# Values of band gap, ionisation energy and electron affinity for a set of films that contain sulfur

We look at 8 films that contain sulfur in this table. The columns hold the band gap, ionisation energy and electron affinity. Every value was calculated with GPAW using PBEsol.

| crystal | crystal structure | film | band gap (eV) | ionisation energy (eV) | electron affinity (eV) |
|---|---|---|---|---|---|
| Pb6TeSe2S3(100) | C2/m | 19.2 Å | 0.148 | 4.4 | 4.21 |
| Cd3TeSeS(11-20) | P3m1 | 8.7 Å | 1.378 | 5.6 | 4.20 |
| TiCu4S4(001) | I-42m | 10.5 Å | 0.855 | 5.6 | 4.77 |
| Zn3HgS4(010) | Cm | 7.7 Å | 1.997 | 6.1 | 4.05 |
| Li2S(111) | antifluorite | 13.1 Å | 3.485 | 4.6 | 1.11 |
| MgZn2S3(11-20) | P3m1 | 5.8 Å | 2.643 | 6.0 | 3.37 |
| AlPS4(100) | I-4 | 8.3 Å | 1.932 | 6.4 | 4.49 |
| SnS2(110) | I-42d | 7.8 Å | 1.564 | 6.5 | 4.91 |

Which crystal has the largest band gap? It is Li2S(111), at 3.485 eV. The smallest belongs to Pb6TeSe2S3(100), at 0.148 eV. Now compare electron affinity and band gap. Crystals with a larger electron affinity mostly have a smaller band gap. This is a tendency, not a strict rule. The trend does not hold for every pair. Compare SnS2(110) with Pb6TeSe2S3(100). The electron affinity of SnS2(110) is 4.91 eV, that of Pb6TeSe2S3(100) is 4.21 eV. But the band gap of SnS2(110) is larger, at 1.564 eV against 0.148 eV.